Table of minimum direct gap and formation energy for crystals of two elements

The minimum direct gap and formation energy shown here were obtained from HSE06 calculations in the unnamed code for 7 crystals of two elements. The column with the mean atomic mass was added from the formulas and was not an output of the calculations.

```
crystal    structure  minimum direct gap (eV)  formation energy (eV/atom)  mean atomic mass (u)
MnN      zinc blende                    0.396                        0.57                 34.47
Na3P       ReO3 type                    1.110                       -0.27                 24.99
ZnP2          Pna2_1                    2.562                       -0.32                 42.44
HfS2          Pca2_1                    2.336                       -1.61                 80.87
Ga2O3           Pbcn                    4.485                       -1.87                 37.49
Ta2O5           C2/c                    4.928                       -2.93                 63.13
HfO2          Pca2_1                    6.351                       -3.61                 70.16
```

I found that a higher formation energy usually went together with a smaller minimum direct gap. An exception to this was ZnP2: its formation energy (-0.32 eV/atom) was higher than that of HfS2 (-1.61 eV/atom), but its minimum direct gap (2.562 eV) was larger than that of HfS2 (2.336 eV). For the 3 crystals that contain oxygen, the mean formation energy came to -2.80 eV/atom, compared with -0.41 eV/atom for all the others. MnN came out with the highest formation energy, 0.57 eV/atom, and HfO2 with the lowest formation energy, -3.61 eV/atom.